Crystals of four elements: densities of states near the Fermi level

The table lists the densities of states near the Fermi level of 10 crystals of four elements, calculated with PBE in CP2K. The calculations used crystal structures relaxed with PBEsol. The mean atomic mass depends only on the formula and is therefore not a calculated result.

```json
[
  {"crystal": "Cr4MoAs4C (P3m1)", "DOS within 0.2 eV of the Fermi level (states/eV per atom)": 0.692, "mean atomic mass (u)": 61.6},
  {"crystal": "CsGaRe2O6 (P4/mmm)", "DOS within 0.2 eV of the Fermi level (states/eV per atom)": 0.545, "mean atomic mass (u)": 67.1},
  {"crystal": "NiCuPdSn (Pmm2)", "DOS within 0.2 eV of the Fermi level (states/eV per atom)": 0.501, "mean atomic mass (u)": 86.8},
  {"crystal": "VMo2Si2N5 (R3m)", "DOS within 0.2 eV of the Fermi level (states/eV per atom)": 0.443, "mean atomic mass (u)": 36.9},
  {"crystal": "CuAgPdSn (Pmn2_1)", "DOS within 0.2 eV of the Fermi level (states/eV per atom)": 0.364, "mean atomic mass (u)": 99.1},
  {"crystal": "BaCaGa2Bi2 (P2/m)", "DOS within 0.2 eV of the Fermi level (states/eV per atom)": 0.351, "mean atomic mass (u)": 122.5},
  {"crystal": "HfTi3CN3 (Amm2)", "DOS within 0.2 eV of the Fermi level (states/eV per atom)": 0.341, "mean atomic mass (u)": 47.0},
  {"crystal": "TaW2CN2 (P3m1)", "DOS within 0.2 eV of the Fermi level (states/eV per atom)": 0.316, "mean atomic mass (u)": 98.1},
  {"crystal": "Si2Ge2SnC (Imm2)", "DOS within 0.2 eV of the Fermi level (states/eV per atom)": 0.232, "mean atomic mass (u)": 55.4},
  {"crystal": "GaIn2SbAs2 (P3m1)", "DOS within 0.2 eV of the Fermi level (states/eV per atom)": 0.075, "mean atomic mass (u)": 95.2}
]
```

Of all crystals in the table, Cr4MoAs4C has the highest density of states near the Fermi level, at 0.692 states/eV per atom. GaIn2SbAs2 has the lowest, at 0.075 states/eV per atom. No clear relation between the density of states near the Fermi level and the mean atomic mass can be seen in this table.